### Crystals with the rock-salt structure compared by maximum zone-centre phonon frequency without LO shift and density

Below are the maximum zone-centre phonon frequency without LO shift and density of 12 crystals with the rock-salt structure, all calculated in SIESTA 5.4.2 at the RPBE level.

| crystal | max. phonon at Γ, no LO shift (cm⁻¹) | density (g/cm³) |
|---|---|---|
| TaC | 530.11 | 14.12 |
| TiC | 496.06 | 4.79 |
| TiN | 492.28 | 5.25 |
| ZrN | 464.75 | 7.07 |
| HfN | 458.74 | 13.34 |
| AlN | 441.20 | 4.00 |
| HfC | 417.82 | 12.38 |
| NbN | 354.61 | 8.06 |
| InN | 250.13 | 7.87 |
| YN | 159.86 | 5.67 |
| LaP | 154.32 | 4.96 |
| InS | 105.08 | 5.01 |

At the extremes of density stand TaC with 14.12 g/cm³ and AlN with 4.00 g/cm³. No clear link between density and maximum zone-centre phonon frequency without LO shift appears in these values.